**Crystals that contain zinc: computed band gap and volume per atom**

Below you will find band gap and volume per atom of 9 crystals that contain zinc. The numbers come from optB88-vdW+U calculations run in VASP 6.6.1.

\begin{tabular}{lrrr}
\hline
crystal & structure & band gap (eV) & volume per atom (Å³) \\
\hline
Zn2Pb2Te2SeS & P3m1 & 0.58 & 33.17 \\
Zn3TeS2 & P3m1 & 0.35 & 22.56 \\
Zn3CdSeS3 & P3m1 & 1.55 & 21.67 \\
InGaZnO4 & Imma & 1.83 & 11.59 \\
Zn2Cd2Te2SeS & P3m1 & 0.59 & 28.26 \\
Zn2Be2Te2SeS & P3m1 & 1.11 & 22.27 \\
MgZn3SeS3 & P3m1 & 1.96 & 20.96 \\
Zn2Hg2Te2SeS & P3m1 & 0.00 & 28.74 \\
Zn3HgSeS3 & P3m1 & 0.85 & 21.84 \\
\hline
\end{tabular}

Sorting by band gap mostly sorts by volume per atom in reverse: crystals with a larger band gap generally show a smaller volume per atom. The trend breaks for Zn2Pb2Te2SeS and Zn3TeS2. With 0.58 eV against 0.35 eV, the band gap of Zn2Pb2Te2SeS is larger, while its volume per atom of 33.17 Å³ is larger than the 22.56 Å³ of Zn3TeS2. Taking the 5 crystals that contain tellurium as one group, their mean band gap is 0.53 eV, while the rest of the table averages 1.55 eV. MgZn3SeS3 comes out on top for band gap with 1.96 eV, while Zn2Hg2Te2SeS sits at the bottom with 0.00 eV.